# Minimum direct gaps across crystals that contain selenium

What follows is a table of 18 crystals that contain selenium. The minimum direct gaps in it were calculated at the PBEsol level with GPAW. Unlike the other columns, the mean atomic mass is simply worked out from the formula.

```
crystal	structure	minimum direct gap (eV)	mean atomic mass (u)
Ba2SrSeO6	R-3	2.7	53.72
Mg3SeS2	P31m	3.0	36.00
Zn6TeSe3S2	Cm	1.1	68.41
ZnBe2CdTe3Se	Cm	1.6	82.20
Ge3Te2Se	P-3m1	0.2	92.01
NaLiSe2	P6_3/mmc	0.5	46.97
Pb4TeSe3	C2/m	0.3	149.16
TaCu3Te2Se2	Cmm2	1.6	98.09
Pb2TeSe5	C2/c	0.5	117.11
ZrTiPb2Se6	Cm	0.4	102.73
MgPb2TeSe2	P-3m1	0.7	120.71
LiAgSe3C	Cc	1.3	60.62
Pb3TeSe2	C2/c	0.3	151.19
Na3PSe4	I-43m	1.0	51.98
Cd5HgSe6	Cm	0.3	103.04
GeSe	wurtzite	0.8	75.80
PtSnSeS3	Ima2	0.6	81.49
LiGaSe2	Ibam	2.1	58.65
```

As a rough rule, crystals with a higher mean atomic mass here tend to have a smaller minimum direct gap, though not in every case. For ZnBe2CdTe3Se and NaLiSe2, the mean atomic mass is 82.20 u and 46.97 u, and the minimum direct gap is 1.6 eV and 0.5 eV. Here the crystal with the higher mean atomic mass has the larger minimum direct gap, against the tendency. The 5 crystals that contain lead have a mean minimum direct gap of 0.4 eV, and the rest have a mean of 1.3 eV.